Crystals of space group P4/mbm that contain carbon and their calculated lattice parameter a, density and formation energy

The following table gives lattice parameter a, density and formation energy for 7 crystals of space group P4/mbm that contain carbon. The values were obtained from r2SCAN calculations performed with VASP 6.6.1. Unlike the other columns, the mean atomic mass is determined by the formula alone.

```
crystal,a (Å),density (g/cm³),mean atomic mass (u),formation energy (eV/atom)
ScB2C2,5.27,3.304,18,-0.51
YB2C2,5.34,4.375,27,-0.59
LaB2C2,5.39,5.281,37,-0.58
LuB2C2,5.31,7.535,44,-0.53
Nb3C2,6.18,8.295,61,-0.29
Mo3C2,6.11,9.397,62,0.24
Hf3C2,6.41,13.751,112,-0.43
```

The lattice parameter a ranges from 5.27 Å for ScB2C2 to 6.41 Å for Hf3C2. As a rule, though not without exception, the crystals with a larger lattice parameter a also show a higher mean atomic mass. The tendency does not hold for YB2C2 and LuB2C2. Although YB2C2 has a larger lattice parameter a (5.34 Å, against 5.31 Å for LuB2C2), its mean atomic mass of 27 u is lower than the 44 u of LuB2C2. In the series ScB2C2 5.27 Å, YB2C2 5.34 Å, LaB2C2 5.39 Å, where one element moves down its group, the lattice parameter a rises at each step. Averaged over the 4 crystals that contain boron, the lattice parameter a is 5.33 Å. For the remaining crystals the mean is 6.23 Å.